### Table of minimum direct gap and Debye temperature for crystals of four elements

Here we look at 10 crystals of four elements. Their minimum direct gap and Debye temperature were calculated with PBEsol in VASP 6.6.1 and are given in the table.

| crystal | structure | minimum direct gap (eV) | elastic Debye temperature (K) |
|---|---|---|---|
| YSc2AlN4 | I4/mmm | 0.3 | 796.21 |
| Al2GaInN4 | P2/m | 1.6 | 738.59 |
| Y2AlInN4 | P2/m | 1.5 | 543.89 |
| LaYNb2O8 | C2 | 3.7 | 460.54 |
| Al2Ga3AsP4 | Cm | 1.7 | 433.79 |
| Al4InAs2P3 | Imm2 | 1.2 | 399.06 |
| MgZn2TeS2 | P3m1 | 0.5 | 281.88 |
| Cs2NaInF6 | Fm-3m | 5.5 | 262.99 |
| CuTeCN | R3m | 1.6 | 223.21 |
| Mg2AlCuTe4 | I-42m | 1.4 | 203.86 |

Cs2NaInF6 has the largest minimum direct gap here, 5.5 eV, while YSc2AlN4 has the smallest minimum direct gap, 0.3 eV. Knowing the Debye temperature of a crystal here tells us little about its minimum direct gap. Taking only the 6 crystals that contain aluminium, we get a mean minimum direct gap of 1.3 eV. The other crystals give 2.8 eV.